**Crystals of three elements: calculated minimum direct gaps**

We calculated minimum direct gaps for 10 crystals of three elements. The method was LDA, and the program was Elk. Before these calculations, the structures had been relaxed with r2SCAN+rVV10. No calculation was needed for the mean atomic mass. The formula gives it.

\begin{tabular}{lrrr}
\hline
crystal & structure & minimum direct gap (eV) & mean atomic mass (u) \\
\hline
Al2PN & Amm2 & 0.21 & 25 \\
Ge2As2Te5 & P-3m1 & 0.38 & 104 \\
B2PN & P-6m2 & 0.38 & 17 \\
Pb2TeSe & Pmn2\_1 & 0.42 & 155 \\
W4Te7Se & P3m1 & 0.61 & 142 \\
WMoTe4 & P-6m2 & 0.90 & 132 \\
B2PN & Amm2 & 0.91 & 17 \\
Sc2Ge2O5 & P-3m1 & 0.98 & 35 \\
Ge2SeS & Pmn2\_1 & 1.00 & 64 \\
ZnSnO2 & P4mm & 1.86 & 54 \\
\hline
\end{tabular}

The largest minimum direct gap belongs to ZnSnO2. The smallest belongs to Al2PN. No clear pattern links the minimum direct gap to the mean atomic mass in this set.